**Point defects in crystals that contain germanium: gap between filled and empty levels, maximum shift of a host atom and outward shift of the neighbours**

I computed gap between filled and empty levels, maximum shift of a host atom and outward shift of the neighbours for 8 point defects in crystals that contain germanium with optB88-vdW, using CP2K. The results are in the table.

```
crystal      crystal structure                                                       defect  gap between filled and empty levels (eV)  max. shift of a host atom (Å)  mean outward shift of neighbours (Å)
SiGe11                      Cm                  Ge vacancy (site 3 of 11), cell of 23 atoms                                     0.000                           0.47                                  −0.2
GeSnSe2                 Pmc2_1                          Ge-on-Sn antisite, cell of 32 atoms                                     0.824                           0.12                                  −0.1
SiGe4                     C2/m            Si-on-Ge antisite (site 3 of 4), cell of 30 atoms                                     0.143                           0.05                                  −0.1
Si3Ge7                     R3m            Si-on-Ge antisite (site 5 of 7), cell of 30 atoms                                     0.114                           0.05                                   0.0
GeSn2Te2Se                P3m1                          Sn-on-Se antisite, cell of 24 atoms                                     0.000                           0.10                                   0.0
GeSb2Te2Se2                R3m                  Sb vacancy (next to 6 Se), cell of 27 atoms                                     0.000                           0.45                                   0.1
GeBi2Te4                  R-3m                          Bi-on-Ge antisite, cell of 28 atoms                                     0.000                           0.20                                   0.1
Si3Ge4Sn                  Pmm2  Sn-on-Ge antisite (next to 2 Si and 2 Sn), cell of 32 atoms                                     0.101                           0.13                                   0.1
```

Mean gap between filled and empty levels: 0.308 eV for the 3 crystals that contain tin, 0.051 eV for the rest. Where the gap between filled and empty levels is larger, the maximum shift of a host atom is mostly smaller. The Ge-on-Sn antisite in GeSnSe2 and the Si-on-Ge antisite in Si3Ge7 go against this. The Ge-on-Sn antisite in GeSnSe2 has the larger gap between filled and empty levels (0.824 eV against 0.114 eV), yet its maximum shift of a host atom is larger: 0.12 Å against 0.05 Å.